**Density and volume per atom: calculated values for crystals of space group I4_1/amd that contain aluminium**

The 10 crystals of space group I4_1/amd that contain aluminium in this table are compared by density and volume per atom. The calculations used PET-OMAD-S and were run in UPET 0.3.1. No calculation is involved in the mean atomic mass, which follows from the composition given by the formula.

```
crystal  density (g/cm³)  volume per atom (Å³)  mean atomic mass (u)
LaAl2                5.0                 21.55                    64
AlPt                12.9                 14.34                   111
AlAg                 6.9                 16.12                    67
ScAlN2               4.2                  9.87                    25
TaAlO4               7.1                 10.60                    45
Al2Cu                4.4                 14.68                    39
NbAl                 6.0                 16.54                    60
Al2Mo                5.6                 14.84                    50
Al                   2.4                 18.76                    27
TiAl2                3.6                 15.55                    34
```

No crystal in the table exceeds the density of AlPt, which is 12.9 g/cm³, and none falls below that of Al, which is 2.4 g/cm³. There is a general tendency for the mean atomic mass to be higher where the density is higher. The tendency does not hold for TaAlO4 and LaAl2. The density of TaAlO4, 7.1 g/cm³, is higher than that of LaAl2, 5.0 g/cm³, but its mean atomic mass, 45 u, is lower than the 64 u of LaAl2. The atoms of LaAl2 are heavier, yet LaAl2 is less dense than TaAlO4. The reason is the volume per atom: 21.55 Å³ for LaAl2 against 10.60 Å³ for TaAlO4. Density is mean atomic mass divided by volume per atom, so the extra volume more than offsets the extra mass.